Calculated values of the shear modulus, formation energy, Debye temperature and elastic constant C44 are reported for 13 crystals that contain aluminium. All calculations were performed with SevenNet at the SevenNet-l3i5 level.

```
crystal      structure  shear modulus (GPa)  formation energy (eV/atom)  elastic Debye temperature (K)  C44 (GPa)
LaLuAl2O6        Fm-3m                118.7                     -3.2066                         607.56     139.18
Ca2NbAlO6        Fm-3m                 91.6                     -2.9008                         681.88      92.04
LuAl2GaO6           R3                 86.4                     -2.8340                         561.86      79.74
ScAlCu2O4        P-3m1                 50.6                     -2.1632                         484.96      25.36
Sc4AlN5         I4/mmm                139.0                     -1.7413                         854.89     151.27
AlGaIn2O4        P-3m1                 59.4                     -1.7196                         434.07      25.38
Ti3Nb3Al2C4       P3m1                 86.6                     -0.7208                         558.28      78.75
Y6Al2N           Fm-3m                 19.1                     -0.6533                         237.29      26.79
AlGaCoPd          P4mm                 36.5                     -0.6004                         301.09      38.65
Al4CuRh           I422                 21.6                     -0.5195                         283.44      26.62
Y6Al2C           Fm-3m                 18.0                     -0.3725                         231.57      22.28
Al2SbAs            R3m                 22.9                     -0.3019                         272.00      20.91
GaAlSb2         P4/mmm                 20.6                      0.0172                         216.82      13.00
```

The upper end of the formation energy range is occupied by GaAlSb2 (0.0172 eV/atom) and the lower end by LaLuAl2O6 (-3.2066 eV/atom). In most cases, the Debye temperature is lower where the formation energy is higher. This tendency is not followed by Sc4AlN5 and LaLuAl2O6. Although the formation energy of Sc4AlN5 is higher (-1.7413 eV/atom against -3.2066 eV/atom), its Debye temperature of 854.89 K is higher than the 607.56 K of LaLuAl2O6. A close match in formation energy between Sc4AlN5 (-1.7413 eV/atom) and AlGaIn2O4 (-1.7196 eV/atom) is not reflected in the Debye temperature, which amounts to 854.89 K and 434.07 K, respectively. The 5 crystals that contain oxygen show a mean formation energy of -2.5648 eV/atom, compared with -0.6116 eV/atom for the remaining ones.